Listed below are the surface energy, work function and mean nearest-neighbour distance of 10 films that contain indium, as calculated with r2SCAN using VASP.

```
crystal          crystal structure    film  surface energy (J/m²)  work function (eV)  mean nearest-neighbour distance (Å)
InNiAg(11-20)                 P3m1   6.6 Å                   0.95                4.48                                2.659
InAg3(10-10)                 P-3m1   7.8 Å                   0.54                4.22                                2.863
In2TeSe(11-20)                R-3m   6.4 Å                   0.32                4.61                                2.899
In2Pd(010)                  I4/mmm   5.5 Å                   0.74                4.26                                2.865
GaInTe2(11-20)                R-3m   8.5 Å                   0.18                4.73                                2.800
GaIn2Sb2As(010)               Imm2   8.6 Å                   0.37                4.69                                2.787
AlInAs2(10-10)               P-3m1  10.0 Å                   0.64                5.28                                2.638
In2Au(110)            antifluorite  11.6 Å                   0.67                4.33                                2.827
In3As2N(100)                 I-4m2   8.1 Å                   0.57                4.81                                2.384
InAgSe2(11-20)                R-3m   9.9 Å                   0.55                4.88                                2.659
```

In general, a larger mean nearest-neighbour distance is accompanied by a smaller work function. One deviation from the trend is found when GaInTe2(11-20) is compared with InNiAg(11-20): with a larger mean nearest-neighbour distance (2.800 Å against 2.659 Å), GaInTe2(11-20) nevertheless has a work function that is larger (4.73 eV against 4.48 eV). Among the crystals in the table, 3 contain arsenic. Their mean work function is 4.93 eV, while that of the others is 4.50 eV. The work function ranges from 4.22 eV for InAg3(10-10) to 5.28 eV for AlInAs2(10-10).